For 16 crystals of space group R-3, the shear modulus, Poisson's ratio and formation energy were calculated with SevenNet-l3i5 in SevenNet, and the table gathers the results. A calculation can describe a crystal without showing that it can be made. Some of the crystals here exist only on paper.

```
crystal        shear modulus (GPa)  Poisson's ratio  formation energy (eV/atom)
Zr3Hf3AlPb                      23           0.3923                       -0.18
Ni3PtAs8                        41           0.3521                       -0.33
Li2TaNbSe6                      25           0.2790                       -0.78
LiNbS3                          15           0.3127                       -0.98
Na2Pb6BiSbO12                   22           0.3539                       -1.19
LiBiO3                          17           0.3794                       -1.19
HfZnIn2O6                       52           0.3242                       -2.02
Ba6Na2BiSbO12                   38           0.2871                       -2.18
Na2Ca6BiSbO12                   42           0.2779                       -2.26
ScAlIn2O6                       81           0.2665                       -2.32
CaSc2SnO6                       65           0.2726                       -2.81
ScAlO3                          90           0.2966                       -3.22
La2YAlO6                        52           0.3355                       -3.32
Lu2ScAlO6                       79           0.2623                       -3.39
La2ScAlO6                       75           0.3050                       -3.40
Lu3AlO6                         75           0.3021                       -3.52
```

Across the table, formation energies run from -3.52 eV/atom for Lu3AlO6 to -0.18 eV/atom for Zr3Hf3AlPb. Where the formation energy is higher, the shear modulus is usually lower.

The rule does not hold for every pair. Ni3PtAs8 has a higher formation energy than Na2Pb6BiSbO12 (-0.33 eV/atom against -1.19 eV/atom), yet a higher shear modulus (41 GPa against 22 GPa). The 12 crystals that contain oxygen have a mean formation energy of -2.57 eV/atom, against -0.57 eV/atom for the rest.